Calculated volume per atom and density of states near the Fermi level of crystals that contain lutetium

Calculations with PBEsol in GPAW supply the volume per atom and density of states near the Fermi level of the 10 crystals that contain lutetium shown below.

| crystal | structure | volume per atom (Å³) | DOS within 0.2 eV of the Fermi level (states/eV per atom) |
|---|---|---|---|
| LuIn2Pt | P4/mmm | 20.252 | 0.54 |
| Lu2CoRhC2 | Pmmm | 14.434 | 0.54 |
| LuYAu2Bi4 | P4mm | 24.976 | 0.40 |
| LuMg6Hf | P-6m2 | 22.213 | 0.62 |
| LuHg | CsCl type | 23.271 | 0.71 |
| LuAl3 | P6_3/mmc | 18.149 | 0.42 |
| LuCrGe2 | Cmcm | 18.383 | 0.73 |
| LuS | zinc blende | 25.530 | 0.47 |
| LuGaIn2 | P4/mmm | 21.263 | 0.40 |
| LuS | rock salt | 18.729 | 0.41 |

Comparison of the density of states near the Fermi level with the volume per atom reveals no consistent tendency in either direction.